Substitution energy and maximum gap near the Fermi level for a set of point defects in crystals that contain oxygen

The following table summarises the substitution energy and maximum gap near the Fermi level of 9 point defects in crystals that contain oxygen, each calculated with PBE as implemented in ABINIT 10.8.3.

| crystal | crystal structure | defect | substitution energy (eV) | max. gap near the Fermi level (eV) |
|---|---|---|---|---|
| HfSnO4 | Cmmm | Bi-doped, cell of 24 atoms | 8.203 | 1.238 |
| Mg3Zn5O8 | Imm2 | Cd-doped, cell of 32 atoms | 3.446 | 1.273 |
| Y4ZrHfO10 | Amm2 | Sc-doped, cell of 32 atoms | 0.292 | 4.396 |
| ScNbO4 | Pmc2_1 | Ta-doped, cell of 24 atoms | -0.555 | 3.156 |
| HfSiO4 | I4_1/amd | Sb-doped, cell of 36 atoms | 8.282 | 2.683 |
| Ba2ZrSnO6 | P4/mmm | Sb-doped, cell of 40 atoms | 1.302 | 1.318 |
| In2CdO4 | spinel | Ti-doped, cell of 28 atoms | -3.431 | 1.057 |
| Si3GeO8 | Cmmm | Ag-doped, cell of 24 atoms | 10.231 | 1.991 |
| Ga2CdO4 | spinel | Pb-doped, cell of 28 atoms | 3.138 | 0.760 |

Of all entries, Ag-doped Si3GeO8 shows the highest substitution energy, at 10.231 eV, while Ti-doped In2CdO4 shows the lowest substitution energy, at -3.431 eV. For these crystals, the substitution energy and the maximum gap near the Fermi level appear to vary independently of each other.

The energies listed are for neutral defects, where atoms are exchanged with the pure elements.